## Minimum direct gap, effective hole mass and formation energy across crystals that contain oxygen

The table below lists the minimum direct gap, effective hole mass and formation energy of 10 crystals that contain oxygen, calculated with PBE in the unnamed plane-wave code.

| crystal | minimum direct gap (eV) | hole mass (mₑ) | formation energy (eV/atom) |
|---|---|---|---|
| ZrO2 (Pca2_1) | 3.98 | 1.9 | -3.397 |
| YAlO3 (cubic perovskite) | 3.45 | 0.7 | -3.167 |
| ZrTi3O8 (P2/m) | 2.00 | 2.4 | -3.077 |
| Zr2TiSnO8 (I-42m) | 2.16 | 2.1 | -2.776 |
| YAl2BiO6 (R32) | 2.68 | 1.3 | -2.639 |
| NaLiNbSbO6 (R3) | 2.94 | 5.4 | -2.029 |
| ZrSnPb2O6 (Pmm2) | 2.20 | 0.7 | -1.908 |
| KTaBi2O6 (P4mm) | 1.80 | 1.3 | -1.781 |
| SnO2 (rutile) | 0.68 | 1.5 | -1.613 |
| Mg3CdGe4O8 (Pm) | 1.40 | 1.9 | -1.590 |

Crystals with a larger minimum direct gap tend to have a lower formation energy, though the trend is not strict. Not every pair follows it, however. For NaLiNbSbO6 the minimum direct gap is 2.94 eV and for ZrTi3O8 it is 2.00 eV, so NaLiNbSbO6 has the larger minimum direct gap, but its formation energy of -2.029 eV/atom is higher than the -3.077 eV/atom found for ZrTi3O8. At -1.590 eV/atom, the formation energy of Mg3CdGe4O8 is the highest listed, whereas that of ZrO2, at -3.397 eV/atom, is the lowest.